### Crystals of space group Cm: computed band gap and volume per atom

The table below lists the band gap and volume per atom of 13 crystals of space group Cm, all calculated with LDA in SIESTA.

```
crystal,band gap (eV),volume per atom (Å³)
AlBP2,0.00,16.3
Ta5NbN3,0.00,12.9
Si3Ge3Sn2,0.00,24.2
ZrHfTe2Se2,0.00,25.6
NbMoO4,0.00,11.3
Al3SbPN,0.00,18.1
TaWO3,0.00,10.7
Ti2Tl2AsPSe10,0.36,26.2
WMo2S6,0.74,16.9
W4Se7S,0.78,19.3
YSc2InO6,3.23,12.6
ScTaNbAlO8,3.24,12.4
ScAl3N4,3.89,11.1
```

Within this set, the band gap and the volume per atom do not follow each other in any clear way. The 3 crystals that contain selenium have a mean volume per atom of 23.7 Å³, the others one of 14.7 Å³. Of all the entries, Ti2Tl2AsPSe10 reaches the largest volume per atom and TaWO3 the smallest volume per atom, at 26.2 Å³ and 10.7 Å³ respectively. Some of these crystals exist only on paper, and calculations like these do not show which of them can be made.